The table below gives the density and transverse speed of sound of 10 crystals that contain scandium. All values were calculated with PBEsol in Quantum ESPRESSO.

```
crystal             density (g/cm³)  transverse speed of sound (km/s)
ScGa3 (Cu3Au type)            6.373                              2.63
ScAlRh2 (P4/mmm)              7.928                              3.27
Sc3PbS4 (Pm-3m)               5.062                              3.08
Sc4BiSb3 (Pm-3m)              6.293                              2.39
ScAuO2 (R-3m)                 8.425                              2.29
Sc3Ag2Ir (P-3m1)              8.296                              2.14
YScS2 (P4/mmm)                4.361                              3.45
ScNi (CsCl type)              5.670                              2.99
Sc3PbSe4 (Pm-3m)              6.227                              2.44
ScAl3 (Cu3Au type)            3.105                              4.87
```

If one sorts the crystals by transverse speed of sound, the density mostly moves the other way: a higher transverse speed of sound tends to come with a lower density. The tendency does not hold for ScAlRh2 and Sc3PbSe4. With 3.27 km/s against 2.44 km/s, ScAlRh2 has the higher transverse speed of sound, but with 7.928 g/cm³ against 6.227 g/cm³, its density is higher. The transverse speed of sound ranges from 2.14 km/s for Sc3Ag2Ir to 4.87 km/s for ScAl3.